The table below lists the effective hole mass, minimum direct gap, formation energy and effective electron mass of 11 crystals that contain calcium, which I calculated with PBEsol in ABINIT 10.8.3.

```
crystal,structure,hole mass (mₑ),minimum direct gap (eV),formation energy (eV/atom),electron mass (mₑ)
CaIn2Te4,I-4,1.0,1.31,-0.57,0.27
Ca3PH3,Pm-3m,1.7,2.70,-0.58,0.66
CaPbTe2,R-3m,0.2,1.40,-0.99,0.18
Ca3BiCl3,Pm-3m,0.3,1.65,-1.83,0.42
Ca3AsCl3,Pm-3m,0.4,1.67,-2.06,0.42
Ca3PCl3,Pm-3m,0.4,1.66,-2.08,0.42
CaZnO2,R-3m,0.8,3.11,-2.17,0.31
Ca2TiSnO6,P4/mmm,1.2,2.45,-2.65,0.63
Ca3PF3,Pm-3m,0.5,2.18,-2.67,0.63
CaZrAl2O6,P4/mmm,0.8,2.44,-3.03,0.59
CaPbF4,R-3m,4.7,4.87,-3.17,0.58
```

In general, the effective hole mass is larger where the minimum direct gap is larger, though not in every case. This does not hold for Ca3AsCl3 and CaIn2Te4. Although the minimum direct gap of Ca3AsCl3 is larger (1.67 eV compared with 1.31 eV), its effective hole mass of 0.4 mₑ is smaller than the 1.0 mₑ of CaIn2Te4. Averaged over the 3 crystals that contain chlorine, the minimum direct gap is 1.66 eV. For the remaining crystals, the mean is 2.56 eV.